Longitudinal speed of sound and volume per atom of crystals of space group P4mm

This table covers 14 crystals of space group P4mm. Their longitudinal speed of sound and volume per atom were calculated with PET-MAD-S 1.6 using UPET.

| crystal | longitudinal speed of sound (km/s) | volume per atom (Å³) |
|---|---|---|
| Nb2Mo2Si7Ge | 7.8 | 14.1 |
| TiMoGe2 | 5.8 | 15.5 |
| Ba2VSbN4 | 5.2 | 16.8 |
| TiTaAlRh | 5.0 | 15.6 |
| NbPtIrRu | 4.7 | 15.2 |
| BaSrZn2N2F2 | 4.5 | 15.2 |
| Ta2NbRu4W | 4.4 | 15.6 |
| Ca4AlBi | 3.9 | 33.1 |
| Th2BrN2Cl | 3.8 | 20.6 |
| K2Na2PBr | 3.6 | 30.8 |
| Ba2Cd2BiAsF2 | 3.2 | 25.2 |
| CsSrBrCl2 | 3.0 | 38.9 |
| CuAu2Sn | 3.0 | 17.9 |
| Cs2Na2TeS | 2.9 | 34.8 |

In this set the volume per atom is largest for CsSrBrCl2 (38.9 Å³) and smallest for Nb2Mo2Si7Ge (14.1 Å³). Crystals with a higher longitudinal speed of sound tend to have a smaller volume per atom. Ca4AlBi runs against this tendency: its longitudinal speed of sound of 3.9 km/s is higher than that of CuAu2Sn (3.0 km/s), yet its volume per atom, 33.1 Å³, is larger than the 17.9 Å³ of CuAu2Sn. A mean volume per atom of 30.1 Å³ holds for the 3 crystals that contain bromine. For the remaining crystals it is 19.9 Å³.